**Crystals that contain niobium: minimum direct gaps**

I ran HSE06 calculations in VASP on 8 crystals that contain niobium, and the table below collects their minimum direct gaps. The geometries come from an earlier relaxation with PBE. The column for mean atomic mass is derived from each formula, not computed.

```
crystal             minimum direct gap (eV)  mean atomic mass (u)
Li2TaNbO6 (R3)                        4.979                  38.4
MgNb2SnO8 (Amm2)                      3.427                  38.1
CaNb2Sn3O9 (P-3m1)                    3.045                  48.4
Li2TaNbO6 (R-3)                       4.218                  38.4
BaNb2Bi2O11 (R-3m)                    2.159                  57.3
TaNbO5 (Pm)                           3.592                  50.6
LuNbSi2O8 (I-4m2)                     4.343                  37.7
Ca2ScNbO6 (I4/m)                      4.741                  31.4
```

Crystals with a higher mean atomic mass mostly have a smaller minimum direct gap, though not in every case. Compare Li2TaNbO6 (R3) with LuNbSi2O8: Li2TaNbO6 (R3) has the higher mean atomic mass (38.4 u versus 37.7 u), but a minimum direct gap (4.979 eV) that is larger than that of LuNbSi2O8 (4.343 eV). The minimum direct gap is largest for Li2TaNbO6 (R3) and smallest for BaNb2Bi2O11, at 4.979 eV and 2.159 eV respectively.